For 8 films that contain silicon we have calculated the work function, mean nearest-neighbour distance, surface energy and density of states near the Fermi level with PBE, using GPAW, and the results are collected in the following table.

| crystal | crystal structure | film | work function (eV) | mean nearest-neighbour distance (Å) | surface energy (J/m²) | DOS within 0.2 eV of the Fermi level (states/eV per atom) |
|---|---|---|---|---|---|---|
| SiGeC(11-20) | P3m1 | 5.0 Å | 4.64 | 1.852 | 0.8 | 0.248 |
| CoNiSi2As2(11-20) | R3m | 4.1 Å | 4.75 | 2.273 | 0.7 | 0.379 |
| NbReSi4(100) | C2/m | 15.9 Å | 5.08 | 2.549 | 1.9 | 0.399 |
| Ta2WMoSi8(010) | Cmm2 | 8.0 Å | 4.29 | 2.549 | 2.1 | 0.494 |
| TiSi(100) | Pnma | 13.1 Å | 2.94 | 2.471 | 2.3 | 0.555 |
| Ti2MoSi6(001) | C222 | 13.0 Å | 3.72 | 2.561 | 1.9 | 0.613 |
| W3Si5Ge(010) | Fmm2 | 6.9 Å | 4.35 | 2.533 | 2.3 | 0.702 |
| Ta2Si(101) | I4/mcm | 7.9 Å | 4.04 | 2.587 | 2.6 | 0.835 |

The mean nearest-neighbour distance is largest for Ta2Si(101), where it reaches 2.587 Å, and smallest for SiGeC(11-20), where it comes to 1.852 Å. The table suggests that the mean nearest-neighbour distance generally follows the density of states near the Fermi level: crystals whose density of states near the Fermi level is higher mostly have a mean nearest-neighbour distance that is larger too. TiSi(100) is one case that doesn't fit. Its density of states near the Fermi level of 0.555 states/eV per atom is higher than the 0.399 states/eV per atom of NbReSi4(100). Its mean nearest-neighbour distance of 2.471 Å is smaller than the 2.549 Å of NbReSi4(100).